## Crystals of two elements: volume per atom and density

Using VASP and the revPBE+D3(BJ) method, we computed the volume per atom and density for 10 crystals of two elements, and the table gathers them in one place. One column is different in kind: the mean atomic mass is simply worked out from the formula of each crystal.

| crystal | structure | volume per atom (Å³) | density (g/cm³) | mean atomic mass (u) |
|---|---|---|---|---|
| NaCl | rock salt | 21.8 | 2.23 | 29.22 |
| Be2C | antifluorite | 6.4 | 2.61 | 10.01 |
| TiC | WC type | 10.3 | 4.81 | 29.94 |
| MoS2 | R3m | 16.4 | 5.40 | 53.36 |
| BaO | rock salt | 21.8 | 5.85 | 76.66 |
| CaNi2 | cubic Laves | 14.6 | 5.96 | 52.49 |
| CuO | C2/c | 10.9 | 6.08 | 39.77 |
| SnO2 | fluorite | 11.2 | 7.48 | 50.24 |
| PbS | WC type | 26.0 | 7.65 | 119.63 |
| MoTe2 | P6_3/mmc | 23.1 | 8.40 | 117.05 |

Of all the crystals in the table, MoTe2 has the highest density, at 8.40 g/cm³, and NaCl has the lowest, at 2.23 g/cm³. As a rule of thumb, the density follows the mean atomic mass here. A crystal whose mean atomic mass is higher mostly has a density that is higher. Compare MoS2 and CuO: the mean atomic mass is higher for MoS2 (53.36 u, against 39.77 u), while the density is lower (5.40 g/cm³, against 6.08 g/cm³). The atoms of MoS2 are heavier than those of CuO, yet MoS2 is still the less dense crystal. This is because its atoms are more spread out, with a volume per atom of 16.4 Å³ against 10.9 Å³. Another case of this kind involves BaO and SnO2. With a higher mean atomic mass of 76.66 u against 50.24 u for SnO2, BaO might be expected to follow the tendency, yet its density of 5.85 g/cm³ is lower than the 7.48 g/cm³ found for SnO2. At first it may seem odd that BaO is less dense than SnO2 while having the heavier atoms. The reason is that each atom takes up more room, 21.8 Å³ compared with 11.2 Å³, and that more than offsets the extra mass.